Point defects in crystals that contain chromium compared by maximum atomic spin moment, density of states near the Fermi level and distance to the site's neighbours

This table gives the maximum atomic spin moment, density of states near the Fermi level and distance to the site's neighbours of 9 point defects in crystals that contain chromium. The figures were calculated, using PBE within the unnamed code.

| crystal | crystal structure | defect | max. spin moment of an atom (μB) | DOS within 0.4 eV of the Fermi level (states/eV per atom) | mean distance to neighbours (Å) |
|---|---|---|---|---|---|
| CrCo2Si | Heusler | As-doped, cell of 32 atoms | 2.039 | 0.610 | 2.46 |
| CrNiTe2 | P-3m1 | 16.7% Sb | 2.886 | 0.728 | 2.71 |
| CrMo7N8 | Cm | O-doped, cell of 32 atoms | 0.611 | 0.420 | 2.27 |
| Cr3MoO8 | Pm | 12.5% N | 2.023 | 0.338 | 1.89 |
| ZrHfCrN3 | P3m1 | V-doped, cell of 36 atoms | 2.001 | 0.318 | 2.16 |
| CrN | I4/mmm | S-doped, cell of 32 atoms | 2.119 | 0.479 | 2.30 |
| CrSb2 | Pnnm | Se-doped, cell of 24 atoms | 2.788 | 0.440 | 2.61 |
| LaCrSb3 | Pbcm | 25% V | 2.567 | 0.572 | 2.83 |
| HfTaCr4N6 | P3m1 | 8.33% Ru | 1.814 | 0.565 | 2.23 |

As a general trend, a crystal with a larger maximum atomic spin moment tends to have a larger distance to the site's neighbours too. The trend does not hold for Cr3MoO8 with 12.5% N and O-doped CrMo7N8. Although the maximum atomic spin moment of Cr3MoO8 with 12.5% N is larger (2.023 μB against 0.611 μB), its distance to the site's neighbours of 1.89 Å is smaller than the 2.27 Å of O-doped CrMo7N8. If we separate out the 4 crystals that contain nitrogen, their mean distance to the site's neighbours comes to 2.24 Å, compared with 2.50 Å for the rest.